In the table that follows, 9 films that contain magnesium are listed together with their surface energy and work function, as calculated with PBEsol in Quantum ESPRESSO.

| crystal | crystal structure | film | surface energy (J/m²) | work function (eV) |
|---|---|---|---|---|
| Mg4InSb(11-20) | R-3m | 9.5 Å | 0.60 | 3.6 |
| BaMg2Tl(110) | Heusler | 10.8 Å | 0.40 | 2.4 |
| Mg2Zn(001) | C2/m | 7.1 Å | 0.82 | 3.8 |
| MgNb2O5(001) | Cmcm | 14.7 Å | 0.71 | 4.4 |
| MgAl4(001) | C2/m | 6.2 Å | 1.17 | 4.3 |
| MgAg3(100) | I4/mmm | 8.2 Å | 1.11 | 4.1 |
| MgFeF4(010) | Cmmm | 10.3 Å | 0.62 | 4.5 |
| MgHgS2(110) | P4/mmm | 8.0 Å | 0.36 | 4.8 |
| LiMgAs(100) | P4/nmm | 5.9 Å | 0.98 | 3.8 |

The work function and the surface energy do not appear to be related in any clear way for the crystals listed here. The values of the work function extend from 2.4 eV, obtained for BaMg2Tl(110), up to 4.8 eV, obtained for MgHgS2(110).